Calculated effective electron mass, formation energy and effective hole mass of crystals that contain indium

Listed here are effective electron mass, formation energy and effective hole mass for 10 crystals that contain indium. The values were obtained from calculations with PBEsol in Quantum ESPRESSO.

| crystal | structure | electron mass (mₑ) | formation energy (eV/atom) | hole mass (mₑ) |
|---|---|---|---|---|
| Ga3In3AsP5 | Cm | 0.06 | −0.2544 | 0.124 |
| Al2In3As5 | Imm2 | 0.03 | −0.2820 | 0.334 |
| AlInAsP | I2_12_12_1 | 0.10 | −0.3498 | 0.281 |
| Al3Ga2InAs3P3 | P1 | 0.11 | −0.3836 | 0.202 |
| ZnIn4CdS8 | F-43m | 0.12 | −0.6483 | 0.956 |
| Sc2GaInB2N6 | C2 | 0.95 | −0.7529 | 1.869 |
| ScInN2 | Pm | 0.38 | −0.9525 | 0.576 |
| AlInCu2O4 | P2/m | 0.57 | −1.5919 | 1.097 |
| Mg2GaIn3O8 | R-3m | 0.26 | −2.0082 | 1.315 |
| Sc2GaInO6 | P-3m1 | 0.29 | −2.5363 | 0.692 |

Crystals with a higher formation energy mostly have a smaller effective electron mass. An exception is seen for Sc2GaInB2N6 and Mg2GaIn3O8: Sc2GaInB2N6 has the higher formation energy of the two (−0.7529 eV/atom against −2.0082 eV/atom), yet its effective electron mass is larger (0.95 mₑ against 0.26 mₑ). Another exception is found for AlInCu2O4 and Sc2GaInO6. Although AlInCu2O4 has the higher formation energy (−1.5919 eV/atom against −2.5363 eV/atom), its effective electron mass of 0.57 mₑ is larger than that of Sc2GaInO6 (0.29 mₑ). Ga3In3AsP5 shows the highest formation energy of the table and Sc2GaInO6 the lowest. Among the listed crystals, 3 contain oxygen. Their mean formation energy is −2.0455 eV/atom, compared with −0.5176 eV/atom for the rest.